This table holds the lattice parameter a and formation energy for 9 crystals of space group I-4 that contain selenium. None of it is measured: the numbers were computed with SevenNet-0, using SevenNet 0.13.0.

| crystal | a (Å) | formation energy (eV/atom) |
|---|---|---|
| TlCu2BSe4 | 5.5429 | -0.17 |
| ZnAlGaSe4 | 5.6315 | -0.75 |
| ZnAl2Se4 | 5.6410 | -0.85 |
| MgGa2Se4 | 5.7669 | -0.80 |
| MgAlGaSe4 | 5.7664 | -0.90 |
| Ga2CuAgSe4 | 5.8430 | -0.47 |
| AlGaCdSe4 | 5.8460 | -0.73 |
| GaInAg2Se4 | 6.1490 | -0.45 |
| Cu2ZnSnSe4 | 5.7630 | -0.41 |

Knowing the lattice parameter a of a crystal here does not tell you much about its formation energy. No crystal in the table has a lattice parameter a above that of GaInAg2Se4 (6.1490 Å) or below that of TlCu2BSe4 (5.5429 Å). Split the table in two: the 6 crystals that contain gallium average 5.8338 Å in lattice parameter a, and the rest average 5.6490 Å.